Calculated work function and density of states near the Fermi level of films with (110) faces that contain tantalum

Below are 13 films with (110) faces that contain tantalum. Their work function and density of states near the Fermi level come from calculations with r2SCAN in VASP. The crystal structures were relaxed with PBEsol before these calculations.

| crystal | crystal structure | film | work function (eV) | DOS within 0.2 eV of the Fermi level (states/eV per atom) |
|---|---|---|---|---|
| Ta(110) | bcc | 13.9 Å | 4.858 | 1.19 |
| TiTaSi4(110) | C2/m | 3.4 Å | 3.820 | 0.65 |
| MgTa2CdN4(110) | – | 9 Å, Cd at the surface | 2.752 | 0.28 |
| TaCo2Mo(110) | Pmmm | 4.3 Å | 4.801 | 1.27 |
| Ta2W(110) | – | 14 Å, W at the surface | 4.760 | 1.11 |
| HfTa2C3(110) | – | 9 Å, Hf at the surface | 3.263 | 0.33 |
| TaAlRu2(110) | P4/mmm | 6.5 Å | 4.722 | 0.66 |
| ZrTaC2(110) | P4/mmm | 9.1 Å | 3.405 | 0.20 |
| Ta2Mo(110) | – | 14 Å, Mo at the surface | 4.449 | 1.14 |
| TaReTe2S2(110) | Imm2 | 10.2 Å | 4.723 | 0.42 |
| TaC(110) | rock salt | 11.0 Å | 4.033 | 0.33 |
| Ta3Nb2C5(110) | – | 8 Å, Nb at the surface | 3.710 | 0.45 |
| Ta2NbC3(110) | – | 9 Å, Nb at the surface | 3.735 | 0.32 |

The work function and the density of states near the Fermi level tend to rise together. A crystal with a larger work function usually has a higher density of states near the Fermi level too. The trend does not hold for TaC(110) and Ta3Nb2C5(110). TaC(110) has a work function of 4.033 eV and Ta3Nb2C5(110) one of 3.710 eV. Still, the density of states near the Fermi level of TaC(110) is lower: 0.33 states/eV per atom against 0.45 states/eV per atom. The same happens with TaReTe2S2(110) and TiTaSi4(110). TaReTe2S2(110) has a larger work function than TiTaSi4(110), 4.723 eV compared with 3.820 eV. Its density of states near the Fermi level is lower, though: 0.42 states/eV per atom compared with 0.65 states/eV per atom. In the table, the work function ranges from 2.752 eV for MgTa2CdN4(110) to 4.858 eV for Ta(110). So Ta(110) has the largest work function and MgTa2CdN4(110) the smallest work function.